Work function and density of states near the Fermi level across films that contain carbon

The following table gathers the work function and density of states near the Fermi level of 10 films that contain carbon. All values come from calculations with LDA, carried out in SIESTA. The geometries entering these calculations come from a prior relaxation with PBEsol.

<table>
<tr><th>crystal</th><th>crystal structure</th><th>film</th><th>work function (eV)</th><th>DOS within 0.2 eV of the Fermi level (states/eV per atom)</th></tr>
<tr><td>Ti2VC3(001)</td><td>Immm</td><td>13.5 Å</td><td>3.50</td><td>0.372</td></tr>
<tr><td>TaSi2C3(11-20)</td><td>P3m1</td><td>7.9 Å</td><td>4.36</td><td>0.199</td></tr>
<tr><td>TaC(110)</td><td>rock salt</td><td>15.7 Å</td><td>4.11</td><td>0.336</td></tr>
<tr><td>Si2GeC(11-20)</td><td>R3m</td><td>8.4 Å</td><td>4.55</td><td>0.287</td></tr>
<tr><td>Hf2HC(10-10)</td><td>R-3m</td><td>4.7 Å</td><td>3.72</td><td>0.650</td></tr>
<tr><td>CaCO(100)</td><td>–</td><td>9 Å, C at the surface</td><td>2.44</td><td>0.538</td></tr>
<tr><td>TaNbC(11-20)</td><td>P3m1</td><td>6.2 Å</td><td>3.35</td><td>0.901</td></tr>
<tr><td>Ti2CN(11-20)</td><td>R-3m</td><td>6.0 Å</td><td>3.76</td><td>0.563</td></tr>
<tr><td>TaVC2(110)</td><td>P4/mmm</td><td>4.3 Å</td><td>3.81</td><td>0.476</td></tr>
<tr><td>TaNbC2(110)</td><td>P4/mmm</td><td>11.1 Å</td><td>3.78</td><td>0.347</td></tr>
</table>

The work function ranges from 2.44 eV for CaCO(100) up to 4.55 eV for Si2GeC(11-20). In most cases, a crystal with a larger work function has a lower density of states near the Fermi level, though this should be read as a tendency rather than a strict rule. Looking closely, Hf2HC(10-10) and CaCO(100) do not fit the pattern. The work function is 3.72 eV for Hf2HC(10-10) and 2.44 eV for CaCO(100), while the density of states near the Fermi level is 0.650 states/eV per atom for Hf2HC(10-10) and 0.538 states/eV per atom for CaCO(100), so the density of states near the Fermi level of Hf2HC(10-10) is higher.